## Computed maximum shift of a host atom and outward shift of the neighbours for a set of point defects in crystals that contain carbon

Listed below are 11 point defects in crystals that contain carbon with their maximum shift of a host atom and outward shift of the neighbours, calculated in tblite 0.8.0 at the GFN1-xTB level.

\begin{tabular}{lrrrr}
\hline
crystal & crystal structure & defect & max. shift of a host atom (Å) & mean outward shift of neighbours (Å) \\
\hline
Ti2CN & R-3m & C vacancy, cell of 27 atoms & 0.0 & -0.01 \\
Ti4C3N & Pm-3m & N-on-C antisite, cell of 32 atoms & 0.0 & 0.00 \\
Hf2Ti6CN7 & I4/mmm & N vacancy (site 1 of 3), cell of 31 atoms & 0.1 & -0.05 \\
Ti4CN3 & Pm-3m & Ti vacancy (next to 6 N), cell of 31 atoms & 0.1 & 0.12 \\
Si5SnC6 & P3m1 & C-on-Si antisite (site 1 of 5), cell of 36 atoms & 0.3 & -0.28 \\
NbSi3C4 & P3m1 & Si vacancy (site 1 of 3), cell of 31 atoms & 0.3 & 0.27 \\
SiC & P3m1 & Si vacancy (site 1 of 3), cell of 23 atoms & 0.3 & 0.29 \\
Si2GeC & P3m1 & Si-on-C antisite, +2\% biaxial strain in the (0001) plane, cell of 36 atoms & 0.4 & 0.28 \\
Si3Ge3SnC & R3m & Si-on-C antisite, cell of 32 atoms & 0.4 & 0.21 \\
Ge5C & P-62m & C vacancy, cell of 35 atoms & 0.4 & 0.44 \\
Si6SnC & R3m & C vacancy, cell of 31 atoms & 1.5 & 0.38 \\
\hline
\end{tabular}

In the table, the outward shift of the neighbours of the C vacancy in Ge5C (0.44 Å) is the largest, and that of the C-on-Si antisite in Si5SnC6 (-0.28 Å) the smallest. Across the table, the outward shift of the neighbours mostly increases with the maximum shift of a host atom. Compared with the N-on-C antisite in Ti4C3N, the C-on-Si antisite in Si5SnC6 has a larger maximum shift of a host atom (0.3 Å against 0.0 Å) but an outward shift of the neighbours that is smaller (-0.28 Å against 0.00 Å). This pair runs against the tendency. The 3 crystals that contain germanium have a mean outward shift of the neighbours of 0.31 Å, the others a mean of 0.09 Å.